## Table of effective electron mass and band gap: crystals of three elements

Calculated values of effective electron mass and band gap follow for 7 crystals of three elements. Method: rSCAN. Program: VASP 6.6.1. The structures had been relaxed beforehand with LDA. Mean atomic mass is taken from the formula rather than calculated.

| crystal | electron mass (mₑ) | mean atomic mass (u) | band gap (eV) |
|---|---|---|---|
| Li6CdCl8 (Fm-3m) | 0.5 | 29.18 | 4.94 |
| InAsO4 (Cmcm) | 0.3 | 42.29 | 2.50 |
| Al3Ga2As5 (R3m) | 0.3 | 59.50 | 1.63 |
| Sc2SeO2 (I4/mmm) | 3.2 | 40.18 | 1.56 |
| Al3In2As5 (R3m) | 0.1 | 68.52 | 1.21 |
| Sc4InN5 (R-3m) | 0.4 | 36.47 | 0.80 |
| B2PN (R3m) | 0.4 | 16.65 | 0.36 |

Broadly, as the mean atomic mass rises here, the effective electron mass falls. Sc2SeO2 and B2PN are an exception. The mean atomic mass of Sc2SeO2, 40.18 u, exceeds that of B2PN, 16.65 u, yet the effective electron mass of Sc2SeO2 is larger: 3.2 mₑ against 0.4 mₑ. At the top of the range in effective electron mass stands Sc2SeO2, with 3.2 mₑ. At the bottom stands Al3In2As5, with 0.1 mₑ.